### Crystals of two elements compared by density of states at the Fermi level and Debye temperature

For 8 crystals of two elements, the table gives density of states at the Fermi level and Debye temperature. The values come from PBEsol calculations that I run in VASP.

```
crystal   structure  DOS at the Fermi level (states/eV per atom)  elastic Debye temperature (K)
NiSi2      fluorite                                          0.3                            465
TiN        P6_3/mmc                                          0.6                            699
BaSi           Cmcm                                          0.4                            218
ScN       rock salt                                          0.0                            904
FeCo3    Cu3Au type                                          1.1                            496
WMo            Cmmm                                          0.5                            410
GeSn      NiAs type                                          0.5                            165
SiGe      NiAs type                                          0.4                            318
```

GeSn has the lowest Debye temperature, 165 K, and ScN the highest, 904 K. In this table, the density of states at the Fermi level does not follow the Debye temperature in any clear way.